Crystals of three elements: densities of states near the Fermi level

For 15 crystals of three elements, the densities of states near the Fermi level given here were computed at the r2SCAN+rVV10 level using VASP. The geometries were taken from an earlier relaxation performed with PBEsol. Unlike the other columns, the mean atomic mass is obtained from the formula rather than from the calculations.

```
crystal    structure  mean atomic mass (u)  DOS within 0.2 eV of the Fermi level (states/eV per atom)
Nd2PdO4       I4/mmm                 65.56                                                       2.39
CoNi2Cu          R3m                 59.97                                                       0.91
NbVS4           Cmmm                 45.35                                                       0.64
Cu6PtRh        P-6m2                 84.91                                                       0.51
FeCo2Si6       P-3m1                 38.02                                                       0.50
ZrNbC2          R-3m                 52.04                                                       0.30
Ga2PBr        P4/mmm                 62.58                                                       0.29
NaAg4As2        R-3m                 86.33                                                       0.29
CoPtSn4       P4/mmm                121.48                                                       0.29
Nb2CN           R-3m                 52.96                                                       0.29
LaCu2Si2      I4/mmm                 64.43                                                       0.26
Ni4Si3Ge          Pm                 48.96                                                       0.26
Cu3Ag3Sn2       Pmm2                 93.96                                                       0.26
ScTiO3           R3c                 28.16                                                       0.24
TiWO5           Amm2                 44.53                                                       0.05
```

In this set of crystals, the mean atomic mass shows no clear dependence on the density of states near the Fermi level. Of the crystals in the table, 3 contain oxygen. Their mean density of states near the Fermi level is 0.89 states/eV per atom, while that of the rest is 0.40 states/eV per atom.